Distance to the site's neighbours, change in volume per atom and substitution energy in indium-doped crystals from calculations

I calculated the distance to the site's neighbours, change in volume per atom and substitution energy of 10 indium-doped crystals with PET-OMat-S. The program used was UPET. The results are collected in the table.

```
crystal  crystal structure                      defect  mean distance to neighbours (Å)  change in volume (%)  substitution energy (eV)
LiPd3           Cu3Au type  In-doped, cell of 32 atoms                             2.81                  2.10                     -0.46
Ta2O5                 C2/c  In-doped, cell of 28 atoms                             2.17                  3.06                      8.61
GeSiC2               P-4m2  In-doped, cell of 32 atoms                             2.17                  2.35                      2.41
Co                     fcc  In-doped, cell of 27 atoms                             2.61                  3.18                      0.83
CoSi2             fluorite  In-doped, cell of 24 atoms                             2.47                  4.66                      1.88
Al                  I4/mmm  In-doped, cell of 36 atoms                             2.95                  1.98                      0.74
Si3Ge               Pmc2_1  In-doped, cell of 32 atoms                             2.56                  1.61                      1.05
SnPb3S4               Cmmm  In-doped, cell of 32 atoms                             3.01                 -0.58                      0.44
AuPt                P4/mmm  In-doped, cell of 24 atoms                             2.91                  0.69                     -0.96
Li2MgBi             P4/mmm  In-doped, cell of 32 atoms                             3.09                 -0.65                      0.57
```

In most cases, a larger change in volume per atom goes with a smaller distance to the site's neighbours. One exception can be seen when In-doped LiPd3 is compared with In-doped Si3Ge. In-doped LiPd3 has the larger change in volume per atom, 2.10 % against 1.61 %. But its distance to the site's neighbours is larger, 2.81 Å against 2.56 Å. In-doped Co and In-doped GeSiC2 are another exception. In-doped Co has the larger change in volume per atom, with 3.18 % against 2.35 %. Still, its distance to the site's neighbours of 2.61 Å is larger than the 2.17 Å of In-doped GeSiC2. The 3 crystals that contain silicon have a mean change in volume per atom of 2.87 %. The other crystals have a mean change in volume per atom of 1.40 %. Of all crystals in the table, In-doped CoSi2 has the largest change in volume per atom, at 4.66 %. In-doped Li2MgBi has the smallest change in volume per atom, at -0.65 %.

All defects here carry no charge. The energies refer to atoms exchanged with the pure elements.